### Crystals of space group P3m1 that contain nitrogen and their calculated effective electron mass, band gap and volume per atom

For 6 crystals of space group P3m1 that contain nitrogen, the effective electron mass, band gap and volume per atom given below were calculated at the SCAN level using GPAW.

| crystal | electron mass (mₑ) | band gap (eV) | volume per atom (Å³) |
|---|---|---|---|
| GaInN2 | 0.1 | 0.6 | 13.516 |
| GaBN2 | 0.3 | 3.6 | 8.806 |
| GaAlN2 | 0.2 | 3.3 | 11.060 |
| ScInN2 | 0.2 | 1.7 | 14.837 |
| AlBN2 | 0.5 | 4.9 | 8.203 |
| InBN2 | 0.2 | 1.2 | 10.424 |

Crystals with a larger volume per atom tend to have a smaller effective electron mass. ScInN2 and GaInN2 run against this tendency. The volume per atom of ScInN2 is larger (14.837 Å³ against 13.516 Å³), yet its effective electron mass is larger (0.2 mₑ against 0.1 mₑ). The volume per atom ranges from 8.203 Å³ for AlBN2 to 14.837 Å³ for ScInN2. Of the crystals listed, 3 contain boron. Their mean volume per atom is 9.144 Å³, while that of the others is 13.138 Å³.